## Films with (11-20) faces: calculated mean nearest-neighbour distance and surface energy

The table lists the mean nearest-neighbour distance and surface energy of 15 films with (11-20) faces, as calculated at the MACE-MPA-0 level with MACE.

| crystal | crystal structure | film | mean nearest-neighbour distance (Å) | surface energy (J/m²) |
|---|---|---|---|---|
| HfMoC(11-20) | P3m1 | 6.3 Å | 2.0947 | 2.48 |
| TiNbN2(11-20) | P-6m2 | 7.3 Å | 2.0787 | 2.37 |
| CaSb2O6(11-20) | P-31m | 10.6 Å | 2.0235 | 1.26 |
| AlSb(11-20) | wurtzite | 6.5 Å | 2.6526 | 0.43 |
| GaInCu2O4(11-20) | P-3m1 | 4.7 Å | 1.8857 | 0.83 |
| NbVN2(11-20) | P3m1 | 6.1 Å | 1.8838 | 1.29 |
| ZnSiP2(11-20) | P3m1 | 3.7 Å | 2.2248 | 0.50 |
| In2CO(11-20) | R3m | 7.4 Å | 2.1366 | 0.87 |
| TaSiC2(11-20) | R3m | 8.0 Å | 1.9029 | 1.69 |
| Al4GaAs5(11-20) | R3m | 8.1 Å | 2.4515 | 0.63 |
| TiNbCN(11-20) | R3m | 4.6 Å | 2.0911 | 2.82 |
| Cd4HgS5(11-20) | R3m | 4.1 Å | 2.4920 | 0.23 |
| Al4BiSbAs2(11-20) | R3m | 8.5 Å | 2.5242 | 0.45 |
| InCuO2(11-20) | R-3m | 9.9 Å | 1.9294 | 0.82 |
| MgBeHgS3(11-20) | P3m1 | 5.8 Å | 2.2561 | 0.27 |

The largest mean nearest-neighbour distance in the table is found for AlSb(11-20) (2.6526 Å), and the smallest for NbVN2(11-20) (1.8838 Å). Crystals with a higher surface energy tend to have a smaller mean nearest-neighbour distance. Not every pair fits. For HfMoC(11-20) the surface energy is 2.48 J/m² and the mean nearest-neighbour distance is 2.0947 Å. For GaInCu2O4(11-20) they are 0.83 J/m² and 1.8857 Å. The mean nearest-neighbour distance of HfMoC(11-20) is larger, although its surface energy is higher. A further exception is observed for TiNbCN(11-20) and NbVN2(11-20): the surface energy of TiNbCN(11-20) is higher (2.82 J/m² against 1.29 J/m²), but its mean nearest-neighbour distance is larger than that of NbVN2(11-20) (2.0911 Å against 1.8838 Å).